**Films with (001) faces: calculated surface energy and mean nearest-neighbour distance**

This entry collects surface energy and mean nearest-neighbour distance for 11 films with (001) faces. The values come from PET-OMat-S calculations carried out in UPET.

| crystal | crystal structure | film | surface energy (J/m²) | mean nearest-neighbour distance (Å) |
|---|---|---|---|---|
| Sc2AlN3(001) | Immm | 4.6 Å | 2.81 | 2.078 |
| OsSe2(001) | Pa-3 | 5.9 Å | 1.04 | 2.420 |
| Fe(001) | fcc | 18.7 Å | 2.59 | 2.444 |
| PdSi(001) | Pnma | 12.2 Å | 1.36 | 2.448 |
| AlCo(001) | C2/m | 15.5 Å | 1.86 | 2.467 |
| TiSiGe(001) | C2/c | 4.4 Å | 1.39 | 2.516 |
| Ga2Cu(001) | P4/mmm | 17.3 Å | 0.77 | 2.594 |
| Ta(001) | Pm-3n | 5.9 Å | 2.47 | 2.626 |
| TiTe2(001) | Fd-3m | 8.1 Å | 0.28 | 2.709 |
| Pt(001) | fcc | 3.9 Å | 1.82 | 2.734 |
| Nb2W(001) | I4/mmm | 19.4 Å | 2.28 | 2.779 |

The surface energy shows no obvious dependence on the mean nearest-neighbour distance across the table. Of the crystals listed, Sc2AlN3(001) has the highest surface energy (2.81 J/m²) and TiTe2(001) the lowest (0.28 J/m²). OsSe2(001) and Fe(001) have almost the same mean nearest-neighbour distance (2.420 Å and 2.444 Å) but clearly different values of surface energy (1.04 J/m² and 2.59 J/m²).